The following data cover 10 films that contain oxygen. For each crystal they give the ionisation energy, electron affinity and surface energy, calculated with r2SCAN in VASP 6.6.1.

```
crystal         crystal structure    film  ionisation energy (eV)  electron affinity (eV)  surface energy (J/m²)
MgO(110)                rock salt  10.4 Å                     4.8                     2.2                  2.519
Ta2O5(001)                   C2/c  10.7 Å                     8.7                     5.4                  1.756
InHO2(100)                 Pmn2_1   8.3 Å                     6.4                     4.4                  1.442
AlInO3(11-20)                 R3c   5.2 Å                     6.6                     4.5                  1.385
SiO2(100)                  rutile   4.2 Å                     9.3                     3.8                  1.330
NaLaO2(11-20)                R-3m   5.4 Å                     3.5                     1.2                  1.273
SrBi2O6(11-20)              P-31m  11.1 Å                     7.2                     6.0                  1.066
Na2Be2O3(001)              P2_1/c  12.3 Å                     4.8                     1.2                  0.914
SrBiIO2(100)                 Cmcm   5.9 Å                     6.6                     3.4                  0.739
Zn2CdO3(110)               I4/mmm   6.7 Å                     5.1                     4.2                  0.616
```

SiO2(100) shows the highest ionisation energy in the table, with 9.3 eV. NaLaO2(11-20) lies at the other end, with 3.5 eV. In most cases, a larger electron affinity goes with a higher ionisation energy.

One exception concerns AlInO3(11-20) and SiO2(100). Of the two, AlInO3(11-20) has the larger electron affinity, at 4.5 eV compared with 3.8 eV. Its ionisation energy of 6.6 eV is nevertheless lower than the 9.3 eV found for SiO2(100). Zn2CdO3(110) likewise breaks the pattern relative to SrBiIO2(100). It has the larger electron affinity of the two, 4.2 eV compared with 3.4 eV. Its ionisation energy is nonetheless lower, 5.1 eV compared with 6.6 eV.